The following table gives calculated mean nearest-neighbour distance, heat capacity at 300 K and longitudinal speed of sound for 8 crystals that contain germanium. The calculations used PBEsol and were carried out in Quantum ESPRESSO 7.5.

```
crystal,mean nearest-neighbour distance (Å),isobaric heat capacity at 300 K (J/(K·mol of atoms)),longitudinal speed of sound (km/s)
MoSiGe (I4mm),2.6144,22.6,7.39
Li2Al2SiGe (P-4m2),2.5576,21.7,7.02
Mo6SiGe (Pm-3),2.4991,23.3,6.77
SiGe (Pmma),2.3918,21.6,6.30
CdGeN2 (R3m),1.9247,19.5,5.39
Mg4GeSn (P4/mmm),2.8115,23.8,5.20
MgGeAs2 (I-42d),2.4834,23.1,4.65
LaGe (Pnma),2.8963,25.1,4.30
```

In most rows, a higher heat capacity at 300 K is paired with a larger mean nearest-neighbour distance. Treat this as a tendency, not a rule. When Mo6SiGe and MoSiGe are compared, the tendency is reversed: Mo6SiGe has the higher heat capacity at 300 K, 23.3 J/(K·mol of atoms) against 22.6 J/(K·mol of atoms), yet its mean nearest-neighbour distance is smaller, 2.4991 Å against 2.6144 Å. The highest heat capacity at 300 K in the table belongs to LaGe, and the lowest heat capacity at 300 K belongs to CdGeN2.